Table of elastic constant C44, formation energy and elastic constant C33 for crystals that contain nickel

This table contains calculated values of elastic constant C44, formation energy and elastic constant C33 for 10 crystals that contain nickel. The calculations used SevenNet-l3i5 and were carried out in SevenNet.

```
crystal	structure	C44 (GPa)	formation energy (eV/atom)	C33 (GPa)
MgGa3Ni4	R-3m	15.29	-0.37	205
Al5Ni	P4/mmm	19.70	-0.25	121
CoNiRuSi6	P3m1	34.09	-0.43	225
NiPtGe	I-4m2	43.14	-0.29	131
Ti2Al8NiCu	P4/mmm	51.85	-0.23	203
Fe2Co2Ni	R3m	54.71	0.05	355
Cr3NiAs4	P-3m1	64.44	-0.23	141
CoNi3PdPt3	P-4m2	109.60	-0.09	295
CoNiPt2	I-4m2	110.50	-0.10	298
Fe2Ni	I4/mmm	115.35	-0.01	221
```

The data show a tendency for a higher elastic constant C44 to go with a higher formation energy. CoNiPt2 and Fe2Co2Ni deviate from this tendency. CoNiPt2 has the higher elastic constant C44 of the two (110.50 GPa against 54.71 GPa), yet its formation energy is lower than that of Fe2Co2Ni (-0.10 eV/atom against 0.05 eV/atom).